Maximum shift of a host atom, outward shift of the neighbours and defect formation energy across germanium vacancies

I ran MACE-MPA-0 calculations in MACE 0.3.16 for 8 germanium vacancies, and the table collects their maximum shift of a host atom, outward shift of the neighbours and defect formation energy.

| crystal | crystal structure | defect | max. shift of a host atom (Å) | mean outward shift of neighbours (Å) | defect formation energy (eV) |
|---|---|---|---|---|---|
| SiGe2SnO8 | Pmmm | Ge vacancy (site 2 of 2), cell of 35 atoms | 0.080 | 0.078 | 10.43 |
| GeC | P6_3mc | Ge vacancy (site 2 of 2), cell of 31 atoms | 0.210 | 0.171 | 4.78 |
| SiGe | Cm | Ge vacancy (site 5 of 6), cell of 35 atoms | 0.290 | −0.273 | 2.68 |
| Si5Ge4Sn | Imm2 | Ge vacancy (next to 2 Ge and 2 Si), cell of 49 atoms | 0.464 | −0.326 | 2.16 |
| SiGe2 | P3m1 | Ge vacancy (site 6 of 8), cell of 35 atoms | 0.365 | −0.364 | 1.69 |
| Ge6SnC | P3m1 | Ge vacancy (site 6 of 6), cell of 31 atoms | 0.325 | −0.075 | 1.42 |
| Si4Ge3C | P-42m | Ge vacancy (site 2 of 2), −3% biaxial strain in the (001) plane, cell of 31 atoms | 0.684 | −0.614 | 0.64 |
| Ge | Pm-3m | Ge vacancy, cell of 31 atoms | 0.175 | 0.175 | 0.57 |

The largest outward shift of the neighbours in the table belongs to the Ge vacancy in Ge (0.175 Å), the smallest to the Ge vacancy in Si4Ge3C (−0.614 Å). As a rule, the larger the maximum shift of a host atom, the smaller the outward shift of the neighbours, although the trend is not strict. The Ge vacancy in GeC does not fit the trend. Compared with the Ge vacancy in SiGe2SnO8, its maximum shift of a host atom is larger (0.210 Å against 0.080 Å), while its outward shift of the neighbours is larger (0.171 Å against 0.078 Å). Of the entries, 5 contain silicon. Their mean outward shift of the neighbours is −0.300 Å, while the other crystals come to 0.090 Å.

I treat the defects as neutral, with energies given for atoms exchanged with the pure elements.